Calculated values of degree of spin polarisation near the Fermi level, density of states near the Fermi level and net spin moment per atom across crystals of two elements

The table below lists the degree of spin polarisation near the Fermi level, density of states near the Fermi level and net spin moment per atom of 7 crystals of two elements, calculated with PBEsol in PySCF. The mean atomic mass in the table is not a calculated result but follows directly from the chemical formula.

```
crystal             mean atomic mass (u)  degree of spin polarisation (%)  DOS within 0.2 eV of the Fermi level (states/eV per atom)  net moment per atom (μB)
GaFe3 (Cu3Au type)                    59                             42.8                                                      0.425                       1.8
FePd (P4/mmm)                         81                             54.2                                                      0.613                       1.6
FePd (R-3m)                           81                             66.0                                                      0.836                       1.6
GdO (zinc blende)                     87                             83.2                                                      0.297                       4.0
ErGa2 (P6/mmm)                       102                             84.3                                                      2.475                       0.9
GdAs (NiAs type)                     116                             44.4                                                      0.175                       3.5
TbTe2 (P4/nmm)                       138                             87.1                                                      1.800                       2.0
```

In terms of degree of spin polarisation near the Fermi level, the extremes are TbTe2 (87.1 %) and GaFe3 (42.8 %). As a rule, though not in every case, the degree of spin polarisation near the Fermi level is higher where the density of states near the Fermi level is higher. For FePd (P4/mmm) and GdO the pattern is reversed: FePd (P4/mmm) has the higher density of states near the Fermi level (0.613 states/eV per atom vs 0.297 states/eV per atom) but the lower degree of spin polarisation near the Fermi level (54.2 % vs 83.2 %). For the 3 entries that contain iron, the mean degree of spin polarisation near the Fermi level comes to 54.3 %. For all other entries it is 74.8 %.